The table lists the band gap, ionisation energy and electron affinity of 8 films that contain oxygen, as calculated with r2SCANh in the unnamed plane-wave code. Before the values were calculated, the structures were relaxed with PBEsol.

```
crystal         crystal structure    film  band gap (eV)  ionisation energy (eV)  electron affinity (eV)
InCuO2(11-20)                R-3m   9.9 Å            1.2                    4.94                     3.7
VTlO3(010)                   Pbcm   5.5 Å            4.3                    7.97                     3.7
Mg3ZnO4(110)               P4/mmm  10.6 Å            3.9                    5.49                     1.6
La3YO6(11-20)                P3m1   7.7 Å            3.9                    4.68                     0.8
HfCdO3(11-20)                 R3c   8.3 Å            3.5                    7.02                     3.5
GaInO3(001)                  C2/m  17.7 Å            1.9                    7.32                     5.4
HfSiO4(010)                  Cmmm   6.5 Å            3.5                    8.25                     4.7
Cs2CuAuO2(010)               C2/m  11.6 Å            1.8                    2.71                     0.9
```

The largest electron affinity in the table is found for GaInO3(001) (5.4 eV), the smallest for La3YO6(11-20) (0.8 eV). Crystals with a larger electron affinity tend to have a higher ionisation energy as well. An exception is found in InCuO2(11-20) and HfCdO3(11-20): the electron affinity of InCuO2(11-20) is larger (3.7 eV against 3.5 eV), yet its ionisation energy is lower (4.94 eV against 7.02 eV).